## Results for crystals of four elements: minimum direct gap and density

Listed here are the minimum direct gap and density of 13 crystals of four elements, as obtained from r2SCAN calculations run in VASP.

| crystal | structure | minimum direct gap (eV) | density (g/cm³) |
|---|---|---|---|
| Li14P2N6O3 | P-3 | 4.612 | 2.2 |
| MgScS2I | I-4m2 | 2.518 | 3.2 |
| Na2PdBr3Cl | Amm2 | 0.997 | 3.8 |
| YScBN3 | Imm2 | 1.149 | 4.4 |
| NaAuBrCl | R3m | 0.288 | 4.8 |
| Sc3AlCd2O8 | R-3m | 3.052 | 4.9 |
| La2YScO6 | P-3m1 | 2.476 | 5.2 |
| Ga2In2As3P | P3m1 | 0.460 | 5.2 |
| TaCu3Se2S2 | Cmm2 | 2.338 | 5.7 |
| CdHgSeS | Ima2 | 0.284 | 6.4 |
| ZrHfTiO6 | P3m1 | 2.422 | 7.4 |
| Hf2NbGaO8 | I-4 | 3.701 | 8.4 |
| LuYTa2O8 | P2 | 4.914 | 8.6 |

The density ranges from 2.2 g/cm³ for Li14P2N6O3 to 8.6 g/cm³ for LuYTa2O8. In this table, the minimum direct gap and the density show no clear relation.

Calculations of this kind do not show whether all of these crystals can be made, and some of them exist only on paper.